### Survey of crystals of space group R-3m that contain platinum: degree of spin polarisation near the Fermi level and maximum atomic spin moment

This table gives calculated degree of spin polarisation near the Fermi level and maximum atomic spin moment for 15 crystals of space group R-3m that contain platinum. The method is PBE, and the program is FLEUR MaX-R8.1. Before these calculations, all structures were relaxed with a different method, PBEsol.

| crystal | degree of spin polarisation (%) | max. spin moment of an atom (μB) |
|---|---|---|
| MnNi2Pt | 4.8 | 2.835 |
| MnAl2Pt4Ir | 6.9 | 3.529 |
| MnAl2CoPt4 | 47.3 | 3.635 |
| MnAl2FePt4 | 42.0 | 3.663 |
| Ni3Pt | 76.0 | 0.733 |
| Ni2PdPt | 72.3 | 0.833 |
| Co2Ni2Pt | 73.2 | 1.829 |
| Co2PtRh | 43.5 | 1.902 |
| NiPt | 63.7 | 0.786 |
| Fe3Ni4Pt | 66.0 | 2.620 |
| MnGa2Pt4Re | 3.7 | 3.598 |
| FeNi2Pt | 63.8 | 2.712 |
| Fe2Ni2Pt | 57.3 | 2.730 |
| CoNi2Pt | 71.1 | 1.835 |
| CoPt | 63.6 | 1.896 |

In general, the degree of spin polarisation near the Fermi level is lower where the maximum atomic spin moment is larger, though not in every case. Compare MnAl2CoPt4 with MnNi2Pt: a larger maximum atomic spin moment for MnAl2CoPt4 (3.635 μB against 2.835 μB) comes with a higher degree of spin polarisation near the Fermi level (47.3 % against 4.8 %).